Maximum shift of a host atom and density of states near the Fermi level of selenium vacancies

PBE+D3(BJ) calculations in the unnamed plane-wave code give the maximum shift of a host atom and density of states near the Fermi level of the 11 selenium vacancies listed here.

```
crystal	crystal structure	defect	max. shift of a host atom (Å)	DOS within 0.4 eV of the Fermi level (states/eV per atom)
ZrTiTeSe3	Pm	Se vacancy (site 2 of 3), cell of 23 atoms	0.352	0.407
W2Te3Se	Pm	Se vacancy (site 1 of 2), cell of 23 atoms	0.140	0.368
TiTaSe4	P-6m2	Se vacancy (next to 3 Ta), cell of 23 atoms	0.457	0.455
Hf3TaTeSe7	P3m1	Se vacancy (site 2 of 7), cell of 35 atoms	0.441	0.292
NbWSeS3	P3m1	Se vacancy, cell of 23 atoms	0.269	0.271
Hf2TeSe2S	Pm	Se vacancy (site 1 of 2), cell of 23 atoms	0.354	0.317
TaSnSe4	P2/m	Se vacancy (next to 1 Sn and 2 Ta), cell of 23 atoms	0.494	0.355
ZrHfTe2Se2	P3m1	Se vacancy (next to 3 Zr), cell of 23 atoms	0.062	0.380
TiPtSe4	P-3m1	Se vacancy (site 1 of 4), cell of 35 atoms	0.369	0.384
NbWSe2S2	P3m1	Se vacancy (next to 3 W), cell of 23 atoms	0.066	0.448
TiSe2	CdI2 type	Se vacancy, cell of 26 atoms	0.286	0.410
```

The maximum shift of a host atom ranges from 0.062 Å for the Se vacancy in ZrHfTe2Se2 to 0.494 Å for the Se vacancy in TaSnSe4. Sorting by maximum shift of a host atom leaves the density of states near the Fermi level without any clear pattern. The maximum shift of a host atom hardly differs between the Se vacancy in ZrTiTeSe3 (0.352 Å) and the Se vacancy in Hf2TeSe2S (0.354 Å), while the density of states near the Fermi level does (0.407 states/eV per atom against 0.317 states/eV per atom). For the 3 crystals that contain tantalum, the mean maximum shift of a host atom is 0.464 Å. For the rest it is 0.237 Å.